Calculated elastic constant C13, minimum optical phonon frequency and elastic constant C12 of crystals of two elements

Calculations with PET-OMAD-S in UPET gave the elastic constant C13, minimum optical phonon frequency and elastic constant C12 shown below for 15 crystals of two elements.

```
crystal,structure,C13 (GPa),min. optical phonon at Γ (cm⁻¹),C12 (GPa)
RuO2,rutile,195,156.43,249.7
TaNi2,I4/mmm,132,169.33,230.9
Ru11Mo,R32,194,135.13,194.0
CuRu3,P-6m2,154,110.94,168.8
TaIr,P4/mmm,205,132.00,161.1
Sc2Ir,I4/mcm,60,101.42,97.4
VAl3,I4/mmm,42,227.53,92.7
PtPb,NiAs type,74,70.95,91.9
LuAg2,I4/mmm,68,117.16,85.3
SrSi2,R-3m,23,130.31,35.3
Mg3In2,R-3m,28,74.91,34.1
K2O,rutile,13,62.82,25.7
NaZn2,P6/mmm,24,65.54,17.1
KN3,R-3m,15,123.68,7.7
SiSe2,P4_12_12,10,41.50,3.5
```

As a rule, the elastic constant C12 is higher for the crystals whose minimum optical phonon frequency is higher. The tendency does not hold for KN3 and PtPb. Although KN3 has the higher minimum optical phonon frequency, 123.68 cm⁻¹ against 70.95 cm⁻¹, its elastic constant C12 of 7.7 GPa is lower than the 91.9 GPa of PtPb. The minimum optical phonon frequency of TaIr, 132.00 cm⁻¹, is close to that of SrSi2, 130.31 cm⁻¹. Their elastic constants C12 differ clearly: 161.1 GPa against 35.3 GPa.